Calculated values of outward shift of the neighbours, gap between filled and empty levels and maximum atomic spin moment across iodine vacancies in crystals that contain iodine

Below we give the outward shift of the neighbours, gap between filled and empty levels and maximum atomic spin moment for 8 iodine vacancies in crystals that contain iodine, as calculated with PBE+D3(BJ) in VASP 6.6.1.

| crystal | crystal structure | defect | mean outward shift of neighbours (Å) | gap between filled and empty levels (eV) | max. spin moment of an atom (μB) |
|---|---|---|---|---|---|
| LiAuI4 | P2_1/c | I vacancy (2-fold site), cell of 23 atoms | 0.20 | 0.044 | 0.228 |
| LiAgAu2I8 | P-1 | I vacancy (next to 1 Au and 2 Li), cell of 23 atoms | 0.24 | 0.000 | 0.190 |
| LaIO | P4/nmm | I vacancy, cell of 23 atoms | −0.01 | 0.207 | 0.053 |
| MgPbI4 | P-3m1 | I vacancy (next to 3 Pb), cell of 23 atoms | −0.22 | 0.281 | 0.129 |
| SbI3 | P-31m | I vacancy, cell of 23 atoms | −0.22 | 0.044 | 0.119 |
| ZnI2O6 | P3 | I vacancy (site 2 of 2), cell of 26 atoms | 0.41 | 0.000 | 0.090 |
| SnPb2I4Br2 | P3m1 | I vacancy (site 2 of 4), cell of 35 atoms | −0.22 | 0.208 | 0.110 |
| PI3 | R-3 | I vacancy, cell of 31 atoms | −0.29 | 0.664 | 0.330 |

A larger outward shift of the neighbours mostly goes with a smaller gap between filled and empty levels in this set. The I vacancy in LaIO and the I vacancy in SbI3 illustrate a departure: the outward shift of the neighbours is −0.01 Å for the I vacancy in LaIO and −0.22 Å for the I vacancy in SbI3, but the gap between filled and empty levels of the I vacancy in LaIO (0.207 eV) is larger than that of the I vacancy in SbI3 (0.044 eV).